# Calculated lattice parameter a and band gap for crystals of space group Fm-3m that contain oxygen

Below are the lattice parameter a and band gap of 16 crystals of space group Fm-3m that contain oxygen. All values were calculated with PBEsol using VASP.

| crystal | a (Å) | band gap (eV) |
|---|---|---|
| BaSrCr2O6 | 7.6808 | 0.00 |
| Ba2HfNbO6 | 8.2157 | 0.00 |
| HfV2PbO6 | 7.5697 | 0.00 |
| KZr2AlO6 | 8.2206 | 0.00 |
| Ba2ReWO6 | 8.0313 | 0.00 |
| SrZrRu2O6 | 7.7378 | 0.00 |
| TiCoBi2O6 | 7.6600 | 0.00 |
| Mg2TaFeO6 | 7.5615 | 0.00 |
| AlSn2BiO6 | 7.9463 | 0.00 |
| HgPb2TeO6 | 8.3218 | 0.00 |
| Mg2ZrPbO6 | 8.2286 | 0.69 |
| Ba2VGaO6 | 7.8833 | 1.49 |
| HfTiSn2O6 | 7.9897 | 1.71 |
| La2TiZnO6 | 7.8217 | 2.32 |
| LuNbPb2O6 | 8.2319 | 2.37 |
| ScPb2AsO6 | 7.8430 | 2.72 |

No clear relation between lattice parameter a and band gap can be seen in this table. Close in lattice parameter a (8.2157 Å and 8.2319 Å), Ba2HfNbO6 and LuNbPb2O6 are clearly apart in band gap (0.00 eV and 2.37 eV).

Measured band gaps are usually larger than those calculated with PBEsol.